Table of band gap, electron affinity and ionisation energy for films that contain germanium

Calculations with LDA, run in SIESTA, provide the band gap, electron affinity and ionisation energy of the 15 films that contain germanium below. Before these calculations, a relaxation with r2SCAN fixed the crystal structures.

<table>
<tr><th>crystal</th><th>crystal structure</th><th>film</th><th>band gap (eV)</th><th>electron affinity (eV)</th><th>ionisation energy (eV)</th></tr>
<tr><td>Ge3C2(110)</td><td>Imm2</td><td>11.4 Å</td><td>0.209</td><td>4.6</td><td>4.785</td></tr>
<tr><td>Ca2Ge(010)</td><td>Pnma</td><td>9.6 Å</td><td>0.287</td><td>2.1</td><td>2.363</td></tr>
<tr><td>Sc2GeTe3Se(010)</td><td>Imm2</td><td>8.7 Å</td><td>0.288</td><td>4.4</td><td>4.725</td></tr>
<tr><td>SiGe(10-10)</td><td>wurtzite</td><td>16.9 Å, H-capped</td><td>0.638</td><td>3.7</td><td>4.353</td></tr>
<tr><td>Ge3N4(0001)</td><td>P6_3/m</td><td>7.7 Å</td><td>0.777</td><td>5.2</td><td>6.012</td></tr>
<tr><td>GeSnSb2Te5(010)</td><td>Cm</td><td>6.2 Å</td><td>0.854</td><td>3.9</td><td>4.795</td></tr>
<tr><td>Ge4SnTe4Se(11-20)</td><td>R3m</td><td>4.2 Å</td><td>0.878</td><td>4.1</td><td>5.000</td></tr>
<tr><td>GeSnSeS(11-20)</td><td>R3m</td><td>4.0 Å</td><td>1.098</td><td>3.8</td><td>4.920</td></tr>
<tr><td>Ge2SnO6(001)</td><td>C2/c</td><td>5.3 Å</td><td>1.272</td><td>6.0</td><td>7.294</td></tr>
<tr><td>HfGeN2O(010)</td><td>Cc</td><td>12.3 Å</td><td>1.960</td><td>2.9</td><td>4.894</td></tr>
<tr><td>Al4GeO8(001)</td><td>C2/m</td><td>15.1 Å</td><td>2.001</td><td>4.9</td><td>6.918</td></tr>
<tr><td>Ge2N2O(110)</td><td>Cmc2_1</td><td>19.7 Å</td><td>2.140</td><td>4.6</td><td>6.726</td></tr>
<tr><td>LiGe2N3(110)</td><td>Cmc2_1</td><td>14.3 Å</td><td>2.578</td><td>3.3</td><td>5.876</td></tr>
<tr><td>MgSc2GeO6(010)</td><td>P2_1/c</td><td>10.6 Å</td><td>3.041</td><td>3.5</td><td>6.539</td></tr>
<tr><td>GeO2(101)</td><td>rutile</td><td>4.8 Å</td><td>3.299</td><td>5.0</td><td>8.265</td></tr>
</table>

A larger band gap generally goes along with a higher ionisation energy in this table, although the trend is not strict. HfGeN2O(010) runs against this trend. Its band gap is larger than that of Ge3N4(0001) (1.960 eV against 0.777 eV), yet its ionisation energy is lower (4.894 eV against 6.012 eV). The tendency fails for LiGe2N3(110) and Ge2SnO6(001) too. Here LiGe2N3(110) has the larger band gap, 2.578 eV against 1.272 eV, but its ionisation energy (5.876 eV) is lower than that of Ge2SnO6(001) (7.294 eV).